### Calculated mean nearest-neighbour distance and surface energy for films with (001) faces that contain rhodium

The mean nearest-neighbour distance and surface energy of 10 films with (001) faces that contain rhodium follow. They were calculated with MACE, using MACE-MPA-0.

| crystal | crystal structure | film | mean nearest-neighbour distance (Å) | surface energy (J/m²) |
|---|---|---|---|---|
| Al3Ni2Rh(001) | C2/m | 12.4 Å | 2.486 | 1.457 |
| LaRhSi(001) | P2_13 | 9.5 Å | 2.518 | 1.184 |
| RhGe(001) | Pnma | 9.7 Å | 2.469 | 1.427 |
| Fe2CoRh(001) | Cmcm | 6.2 Å | 2.484 | 2.028 |
| RhSbS(001) | P2_13 | 9.0 Å | 2.437 | 0.861 |
| RhRuO4(001) | P2_1/c | 5.1 Å | 1.893 | 1.171 |
| RhAs2(001) | P2_1/c | 11.2 Å | 2.432 | 0.947 |
| RhTe2(001) | Pa-3 | 6.4 Å | 2.638 | 0.454 |
| Rh(001) | fcc | 5.7 Å | 2.686 | 2.320 |
| RhSn(001) | P2_13 | 7.6 Å | 2.674 | 0.924 |

There is no clear link between the surface energy and the mean nearest-neighbour distance in these data. The largest mean nearest-neighbour distance belongs to Rh(001), at 2.686 Å. The smallest mean nearest-neighbour distance belongs to RhRuO4(001), at 1.893 Å.